None of the numbers below were measured. The formation energy, density and volume per atom of these 10 crystals of three elements were calculated with rev-vdW-DF2 in CP2K. Mean atomic masses need no calculations of this kind, since the formula fixes them.

```
crystal	formation energy (eV/atom)	density (g/cm³)	mean atomic mass (u)	volume per atom (Å³)
LaAl8Cu4 (I4/mmm)	-0.3081	4.9	47	15.96
Pt3Te4Se2 (R3)	-0.3831	9.4	139	24.62
Cd2SeS (Amm2)	-0.4669	5.9	84	23.80
W2Se3S (P-6m2)	-0.6548	8.7	106	20.17
LaPb3Te4 (Pm-3m)	-0.6771	7.4	159	35.83
NaSrAs (P-62m)	-0.8913	3.8	62	27.13
Nb3Se2S4 (P1)	-1.1044	5.1	63	20.52
Ti2NbN3 (Pmmn)	-1.7514	6.4	38	9.91
La4Se3S (Pm-3m)	-2.0757	6.2	103	27.68
Na4HF3 (Pm-3m)	-2.1483	2.5	19	12.65
```

Of all the crystals here, LaPb3Te4 has the largest volume per atom (35.83 Å³) and Ti2NbN3 the smallest (9.91 Å³). There is a clear tendency here for a larger volume per atom to come with a higher mean atomic mass. NaSrAs and W2Se3S go against this trend. NaSrAs has the larger volume per atom (27.13 Å³ against 20.17 Å³), yet its mean atomic mass is lower, at 62 u against 106 u. Likewise, La4Se3S has a larger volume per atom than Pt3Te4Se2 (27.68 Å³ and 24.62 Å³ respectively), yet its mean atomic mass is lower: 103 u, compared with 139 u for Pt3Te4Se2. On average, the volume per atom is 26.49 Å³ for the 3 crystals that contain lanthanum and 19.83 Å³ for the others.